## Computed lattice parameter c, minimum direct gap and mean nearest-neighbour distance for a set of crystals of space group Pmn2_1

For 6 crystals of space group Pmn2_1, the lattice parameter c, minimum direct gap and mean nearest-neighbour distance were determined by calculation. The method was vdW-DF-cx and the code was SIESTA.

```
crystal  c (Å)  minimum direct gap (eV)  mean nearest-neighbour distance (Å)
GeSnO4   4.609                      0.3                                1.964
Pb2TeSe  4.496                      0.5                                3.096
Sn2TeSe  4.583                      0.7                                2.901
OsSnSe   6.542                      0.8                                2.528
OsSnS    6.312                      0.9                                2.434
Zn2SeS   6.452                      1.6                                2.382
```

The largest lattice parameter c in the table belongs to OsSnSe (6.542 Å), and the smallest to Pb2TeSe (4.496 Å). In broad terms, the minimum direct gap tends to be larger where the lattice parameter c is larger. GeSnO4 and Pb2TeSe run counter to this tendency. The lattice parameter c of GeSnO4 (4.609 Å) exceeds that of Pb2TeSe (4.496 Å), whereas the minimum direct gap of GeSnO4 (0.3 eV) is smaller than that of Pb2TeSe (0.5 eV).